Listed below are the maximum zone-centre phonon frequency without LO shift and Fermi velocity of 19 crystals of space group P3m1. All values were calculated with PBEsol in VASP 6.6.1.

| crystal | max. phonon at Γ, no LO shift (cm⁻¹) | mean Fermi velocity (×10⁵ m/s) |
|---|---|---|
| CuAgAuSn | 240.6 | 9.2 |
| Al2CuAg | 335.9 | 8.6 |
| Cu2AsBr | 286.8 | 5.4 |
| MgGeBiN | 622.3 | 5.1 |
| TaVN | 589.7 | 4.7 |
| CuHgTeS | 301.0 | 4.7 |
| Ta2GeSn | 241.9 | 4.2 |
| GePb2C | 436.7 | 4.2 |
| Ni2SeS | 378.0 | 4.0 |
| ZnCuS2 | 327.8 | 4.0 |
| InAuS2 | 291.1 | 3.9 |
| TaSn2B | 456.9 | 3.2 |
| CoNiPd | 279.6 | 3.0 |
| CoRh | 294.7 | 3.0 |
| InAgSe2 | 215.5 | 2.9 |
| AgInTe2 | 180.1 | 2.9 |
| TiWC | 688.7 | 2.2 |
| ZrWC | 631.5 | 2.1 |
| Mn2TeS | 292.8 | 1.6 |

In the table, the highest Fermi velocity belongs to CuAgAuSn (9.2 ×10⁵ m/s) and the lowest Fermi velocity to Mn2TeS (1.6 ×10⁵ m/s). For these crystals, Fermi velocity and maximum zone-centre phonon frequency without LO shift are not clearly related.